### Computed Poisson's ratio, volume per atom and elastic constant C11 across crystals of space group P-6 that contain nitrogen

The table below lists the Poisson's ratio, volume per atom and elastic constant C11 of 15 crystals of space group P-6 that contain nitrogen, all calculated with PET-OMAD-S in UPET.

```
crystal,Poisson's ratio,volume per atom (Å³),C11 (GPa)
Sc3V3N8,0.457,14.225,126
Ge3Sn3N8,0.241,14.094,131
Zr3Si3N8,0.385,13.491,140
Hf3Ge3N8,0.378,14.530,184
Si3Pb3N8,0.267,13.627,199
Hf3Si3N8,0.349,13.392,202
V3Ga3N8,0.379,12.824,208
V3B3N8,0.358,9.530,333
ZrTaN2,0.253,11.853,425
TiTaN2,0.264,10.812,440
TaNbN2,0.262,11.292,459
Ta2NbN3,0.254,11.277,467
Ta4NbVN6,0.252,10.914,477
Ta5NbN6,0.247,11.259,484
Ta2WN3,0.281,11.029,493
```

Hf3Ge3N8 has the largest volume per atom in the table at 14.530 Å³, while V3B3N8 has the smallest at 9.530 Å³. There is a general tendency for the elastic constant C11 to be lower where the volume per atom is larger, with some exceptions. The trend breaks for Ta2NbN3 relative to V3B3N8, where a larger volume per atom (11.277 Å³ rather than 9.530 Å³) comes with an elastic constant C11 that is higher, namely 467 GPa rather than 333 GPa. Averaged over the 7 entries that contain tantalum, the volume per atom is 11.205 Å³, while the remaining crystals average 13.214 Å³.